The following table gives the maximum zone-centre phonon frequency without LO shift and Poisson's ratio for 13 crystals of two elements. These values come from MACE-MPA-0 calculations carried out in MACE 0.3.16. The column of mean atomic mass is determined by the formula, not by the calculations.

```
crystal               max. phonon at Γ, no LO shift (cm⁻¹)  mean atomic mass (u)  Poisson's ratio
CoCu (C2/m)                                          251.2                    61           0.3089
NbMo7 (C2/m)                                         258.1                    96           0.3399
CsZn2 (cubic Laves)                                   68.2                    88           0.2717
NbPt2 (I4/mmm)                                       180.7                   161           0.4095
GePb (zinc blende)                                   150.8                   140           0.3371
Al9Ni (P-6m2)                                        306.7                    30           0.3899
Al2Ir (antifluorite)                                 312.1                    82           0.3559
Li2S (antifluorite)                                  349.5                    15           0.1767
YN (P6_3/mmc)                                        406.4                    51           0.2952
ScAs (rock salt)                                     221.3                    60           0.2252
Zn3N2 (I4/mmm)                                       626.2                    45           0.3874
MnNi (CsCl type)                                     222.4                    57           0.3148
Co2Te3 (R-3)                                         210.9                   100           0.2810
```

Values of the Poisson's ratio lie between 0.1767, for Li2S, and 0.4095, for NbPt2. The mean atomic mass and the Poisson's ratio show no clear relation in this set.